### Computed elastic constant C11, density of states near the Fermi level and elastic constant C44 for a set of crystals that contain niobium

The table lists the calculated elastic constant C11, density of states near the Fermi level and elastic constant C44 of 11 crystals that contain niobium. All values were obtained with r2SCAN in the unnamed code.

| crystal | structure | C11 (GPa) | DOS within 0.2 eV of the Fermi level (states/eV per atom) | C44 (GPa) |
|---|---|---|---|---|
| NbAlC2 | P3m1 | 309.65 | 0.11 | 111.5 |
| NbNiWMo | F-43m | 276.59 | 1.13 | 97.2 |
| TaNb2VC4 | I-4m2 | 677.22 | 0.43 | 185.8 |
| Nb3Sb | Pm-3n | 325.29 | 0.54 | 73.6 |
| Nb2VCN2 | P-6m2 | 551.10 | 0.41 | 159.6 |
| TiNb2GeC4 | P3m1 | 283.05 | 0.43 | 64.2 |
| Ta4NbC5 | P-6m2 | 528.29 | 0.77 | 66.8 |
| BaNbS3 | P6_3/mmc | 85.71 | 0.30 | 1.1 |
| TaNb2W | Heusler | 316.70 | 1.02 | 44.5 |
| Nb3Al2W3 | R32 | 326.63 | 0.90 | 104.1 |
| HfNb2WN4 | P-6m2 | 599.30 | 0.36 | 155.3 |

Across the table, the elastic constant C44 mostly increases with the elastic constant C11. Ta4NbC5 and NbAlC2 depart from this tendency. The elastic constant C11 of Ta4NbC5 is higher (528.29 GPa against 309.65 GPa), but its elastic constant C44 is lower (66.8 GPa against 111.5 GPa). Of all entries, TaNb2VC4 has the highest elastic constant C44 (185.8 GPa) and BaNbS3 the lowest elastic constant C44 (1.1 GPa).